A table of outward shift of the neighbours and defect formation energy for point defects in crystals that contain chromium

The table below lists the outward shift of the neighbours and defect formation energy of 13 point defects in crystals that contain chromium, all calculated with MACE-MPA-0 in MACE.

| crystal | crystal structure | defect | mean outward shift of neighbours (Å) | defect formation energy (eV) |
|---|---|---|---|---|
| CrFeB4 | P-6m2 | Cr-on-Fe antisite, cell of 24 atoms | 0.019 | -0.322 |
| LiCrSeS | R3m | S-on-Se antisite, cell of 28 atoms | -0.055 | -0.251 |
| Cr2WSi6 | C222 | Cr-on-W antisite, cell of 36 atoms | -0.057 | -0.032 |
| LaCrAsS | P4/nmm | As-on-Cr antisite, cell of 32 atoms | 0.314 | 0.127 |
| CrMoN2 | P6_3/mmc | Cr vacancy, cell of 31 atoms | 0.047 | 0.476 |
| Cr3Fe3Ge2 | P-6m2 | Cr vacancy, cell of 23 atoms | -0.023 | 0.674 |
| Cr2SiGeSe6 | – | Ge-on-Cr antisite, sheet, cell of 30 atoms | 0.189 | 0.882 |
| CrWMo2N4 | P3m1 | Cr vacancy, cell of 31 atoms | 0.071 | 0.960 |
| Cr2GeC | P6_3/mmc | Ge vacancy, cell of 31 atoms | 0.008 | 1.272 |
| CrGeTe3 | – | Cr vacancy, sheet, cell of 29 atoms | 0.209 | 1.749 |
| Hf2CrCN2 | P3m1 | Cr-on-Hf antisite (next to 3 C and 3 N), cell of 24 atoms | -0.032 | 2.340 |
| CrCo3Si4 | R3 | Si vacancy (next to 6 Co, 1 Cr and 6 Si), cell of 31 atoms | -0.019 | 2.428 |
| HfTiCrN3 | Imm2 | Hf vacancy, cell of 29 atoms | 0.047 | 3.033 |

Across the table, the defect formation energy ranges from -0.322 eV for the Cr-on-Fe antisite in CrFeB4 to 3.033 eV for the Hf vacancy in HfTiCrN3. We see no clear connection between the defect formation energy and the outward shift of the neighbours among these crystals. Averaged over the 4 crystals that contain nitrogen, the defect formation energy is 1.702 eV, whereas the remaining crystals average 0.725 eV.

The defects are neutral, and their energies are for atoms exchanged with the pure elements.